The table gives Young's modulus, density and transverse speed of sound of 10 crystals that contain cobalt. These are calculated values, obtained with SevenNet-l3i5 in SevenNet 0.13.0.

| crystal | Young's modulus (GPa) | density (g/cm³) | transverse speed of sound (km/s) |
|---|---|---|---|
| CoIrMo (Imma) | 280.9 | 13.96 | 2.8 |
| CoNiPt2Si4 (Pm) | 134.3 | 9.47 | 2.3 |
| LuCo4P2 (P4_2/mnm) | 187.2 | 9.06 | 2.8 |
| CrCoTe2 (P-3m1) | 83.0 | 7.67 | 2.0 |
| Co2NiPd3Si3 (Pm) | 141.7 | 8.32 | 2.5 |
| Fe2CoNi (Pmma) | 185.7 | 8.35 | 2.9 |
| Fe3Co3Ni4Pd2 (Cm) | 193.2 | 9.48 | 2.8 |
| Nb2Co7WMo3 (R3m) | 233.2 | 10.45 | 2.9 |
| TiIn2Co5N2 (I4/mmm) | 151.8 | 8.36 | 2.6 |
| Ba2TaCoO6 (P4/mmm) | 170.1 | 7.34 | 3.0 |

The density of CoIrMo is the highest in the set (13.96 g/cm³). The density of Ba2TaCoO6 is the lowest (7.34 g/cm³). Crystals with a higher density mostly have a higher Young's modulus as well. Compare CoNiPt2Si4 and Fe2CoNi. Density: 9.47 g/cm³ and 8.35 g/cm³. Young's modulus: 134.3 GPa and 185.7 GPa. So CoNiPt2Si4 has the higher density but the lower Young's modulus. Co2NiPd3Si3 and Ba2TaCoO6 are another exception. Co2NiPd3Si3 has the higher density (8.32 g/cm³ against 7.34 g/cm³), but its Young's modulus is lower (141.7 GPa against 170.1 GPa).